For 15 zinc-doped crystals, the substitution energy and distance to the site's neighbours were calculated with r2SCAN+rVV10, using the unnamed plane-wave code, and are given below.

```
crystal     crystal structure                      defect  substitution energy (eV)  mean distance to neighbours (Å)
ThAl2             cubic Laves  Zn-doped, cell of 24 atoms                       0.3                           2.8087
Ge                   P4_32_12  Zn-doped, cell of 48 atoms                       1.4                           2.4943
GaInSb2                  P3m1  Zn-doped, cell of 36 atoms                       0.3                           2.6093
GaCuHg2Se4                I-4  Zn-doped, cell of 40 atoms                       0.4                           2.4353
CuAu                   P4/mmm  Zn-doped, cell of 32 atoms                      -0.4                           2.7531
MgB2                   P6/mmm  Zn-doped, cell of 72 atoms                       1.3                           2.4843
BN                zinc blende  Zn-doped, cell of 54 atoms                       7.3                           1.8075
NiCu                   P4/mmm  Zn-doped, cell of 32 atoms                      -0.7                           2.4891
SiC                      P3m1  Zn-doped, cell of 40 atoms                       4.4                           2.0398
Al2Ga4PN5                P3m1  Zn-doped, cell of 48 atoms                       2.1                           2.0438
NiCuPd4Sn2               Pmmm  Zn-doped, cell of 32 atoms                       0.2                           2.7467
AlFeCo2               Heusler  Zn-doped, cell of 32 atoms                       1.5                           2.4540
Mg2AlIn                  P2/m  Zn-doped, cell of 32 atoms                      -0.1                           3.0956
Al5GaAs3P3               P3m1  Zn-doped, cell of 48 atoms                       1.4                           2.4115
AlAgO2                 Pna2_1  Zn-doped, cell of 32 atoms                       6.0                           1.9352
```

Where the substitution energy was higher, the distance to the site's neighbours was usually smaller. One counterexample was Zn-doped ThAl2, whose substitution energy of 0.3 eV was higher than that of Zn-doped NiCu, at -0.7 eV. Its distance to the site's neighbours, 2.8087 Å, was nevertheless larger than the 2.4891 Å found for Zn-doped NiCu. A mean substitution energy of -0.1 eV was found for the 4 crystals that contain copper, compared with 2.4 eV for the remaining ones. No crystal in the table had a substitution energy above that of Zn-doped BN, which was 7.3 eV, or below that of Zn-doped NiCu, which was -0.7 eV. Energies of the defects, all neutral, were given for atoms exchanged with the pure elements.